**Calculated change in volume per atom, maximum gap near the Fermi level and distance to the site's neighbours of point defects in crystals that contain aluminium**

This table holds calculated change in volume per atom, maximum gap near the Fermi level and distance to the site's neighbours for 14 point defects in crystals that contain aluminium. The calculations used PBE as implemented in VASP 6.6.1.

| crystal | crystal structure | defect | change in volume (%) | max. gap near the Fermi level (eV) | mean distance to neighbours (Å) |
|---|---|---|---|---|---|
| AlGa5As2P4 | P3m1 | Pb-doped, cell of 36 atoms | 2.5 | 0.407 | 2.6870 |
| AlInAs2 | P-4m2 | 6.25% Si | −0.1 | 0.456 | 2.5191 |
| AlGa2As3 | C222 | Si-doped, cell of 24 atoms | −0.1 | 0.555 | 2.4380 |
| GaAlP2 | Cm | 8.33% Sn | 3.1 | 0.578 | 2.5930 |
| Al2AsP | P-4m2 | Sn-doped, cell of 32 atoms | 1.8 | 0.662 | 2.6108 |
| AlInS3 | R32 | Sn-doped, cell of 30 atoms | 0.9 | 0.816 | 2.7017 |
| Al5AsP4 | R3m | 6.67% Ge | 0.3 | 0.993 | 2.4452 |
| AlGa3O6 | R3 | Pb-doped, cell of 40 atoms | 5.0 | 1.445 | 2.2768 |
| HfAlN2F | P-6m2 | 25% Zn | 2.0 | 1.650 | 2.1038 |
| YAlGaN3 | Cm | 25% Zr | −1.3 | 2.121 | 2.1719 |
| Al2O3 | R3m | 4.76% N, −2% biaxial strain in the (0001) plane | 1.3 | 2.269 | 2.0748 |
| GaAlN2 | P-4m2 | Mg-doped, cell of 32 atoms | 1.4 | 2.562 | 2.0570 |
| AlN | zinc blende | 12.5% Zn | 2.0 | 2.996 | 2.0114 |
| LaYAl2O6 | R32 | Sn-doped, cell of 40 atoms | 4.6 | 3.026 | 2.1647 |

A larger maximum gap near the Fermi level mostly goes with a smaller distance to the site's neighbours in this table. Sn-doped AlInS3 runs against this: its maximum gap near the Fermi level is larger than that of AlInAs2 with 6.25% Si (0.816 eV against 0.456 eV), yet its distance to the site's neighbours is larger (2.7017 Å against 2.5191 Å). Of the listed crystals, 5 contain arsenic. Their mean maximum gap near the Fermi level is 0.615 eV, against 1.940 eV for the remainder.